### Computed work function and density of states near the Fermi level for selected films with (11-20) faces

In the table, 8 films with (11-20) faces appear with their work function and density of states near the Fermi level. Each value was calculated with LDA in SIESTA. The calculations started from structures that had been relaxed with PBE.

```
crystal            crystal structure   film  work function (eV)  DOS within 0.2 eV of the Fermi level (states/eV per atom)
Al3CuPt(11-20)                  P3m1  8.5 Å               4.664                                                       0.29
Zr3NbC4(11-20)                  R-3m  8.2 Å               3.445                                                       0.32
CoNiSi2As2(11-20)                R3m  8.2 Å               4.757                                                       0.42
TaWN2(11-20)                   P-6m2  7.3 Å               4.528                                                       0.46
TiMoN2(11-20)                  P-6m2  8.6 Å               4.007                                                       0.53
TaNbN2(11-20)                  P-6m2  7.4 Å               4.098                                                       0.55
IrRuSi4(11-20)                  R-3m  8.0 Å               4.918                                                       0.61
MoP(11-20)                   WC type  9.7 Å               4.623                                                       0.91
```

Sorting the crystals by density of states near the Fermi level left their work function values in no recognisable order. At one end of the range stood MoP(11-20), with a density of states near the Fermi level of 0.91 states/eV per atom, the highest density of states near the Fermi level in the table. At the other end stood Al3CuPt(11-20), with 0.29 states/eV per atom.